My calculations with PBEsol in FLEUR MaX-R8.1 gave the maximum atomic spin moments of the 11 crystals of space group Cmmm shown in the table. I did not calculate the mean atomic mass, since it can be worked out from the chemical formula alone.

| crystal | mean atomic mass (u) | max. spin moment of an atom (μB) |
|---|---|---|
| Mn4AlInB4 | 40 | 0.3 |
| Fe2NiPt | 91 | 2.7 |
| MgMnF4 | 26 | 4.4 |
| NbVO4 | 35 | 1.3 |
| MnFe2Co | 56 | 2.3 |
| CoNi3 | 59 | 1.7 |
| AlFe2B2 | 32 | 1.2 |
| Co2NiPd | 71 | 1.8 |
| Mn2AlB2 | 32 | 0.3 |
| AgRu | 104 | 0.4 |
| Mn3Zn4Pt | 78 | 3.1 |

Comparing the mean atomic mass with the maximum atomic spin moment, I did not see a consistent pattern in these crystals.